**Computed Young's modulus, bulk modulus and mean nearest-neighbour distance in crystals that contain zinc**

Here I collect 11 crystals that contain zinc together with their Young's modulus, bulk modulus and mean nearest-neighbour distance. All values come from my own Stillinger-Weber calculations in LAMMPS. I should add that calculations of this kind cannot show whether every crystal here can be made. Some exist only on paper.

| crystal | Young's modulus (GPa) | bulk modulus (GPa) | mean nearest-neighbour distance (Å) |
|---|---|---|---|
| ZnCd3Se3S (Amm2) | 85 | 60.5 | 2.5193 |
| ZnCdHg2Te4 (I-42m) | 46 | 44.9 | 2.7120 |
| Zn7HgSe4S4 (Pm) | 86 | 79.4 | 2.3949 |
| Zn3Te2S (P3m1) | 85 | 82.9 | 2.4975 |
| ZnCd4HgTe6 (Pm) | 50 | 44.4 | 2.7471 |
| ZnHgSe2 (P6_3mc) | 60 | 58.9 | 2.4971 |
| ZnCd3Se2S2 (Pmm2) | 91 | 62.9 | 2.4828 |
| Zn2CdHgS4 (Pm) | 88 | 83.0 | 2.3865 |
| Zn2Cd2TeSeS2 (Amm2) | 86 | 67.4 | 2.4729 |
| ZnCd6Te6S (Cm) | 57 | 46.3 | 2.6852 |
| Zn5HgTe5Se (P3m1) | 54 | 53.1 | 2.6079 |

At one end of the range in mean nearest-neighbour distance stands ZnCd4HgTe6 with 2.7471 Å, at the other Zn2CdHgS4 with 2.3865 Å. As a rough rule, the larger the mean nearest-neighbour distance, the lower the Young's modulus, with some exceptions. Compare ZnCd3Se2S2 and Zn7HgSe4S4. The mean nearest-neighbour distance is 2.4828 Å for ZnCd3Se2S2 and 2.3949 Å for Zn7HgSe4S4, the Young's modulus 91 GPa and 86 GPa. Here the crystal with the larger mean nearest-neighbour distance has the higher Young's modulus, contrary to the trend.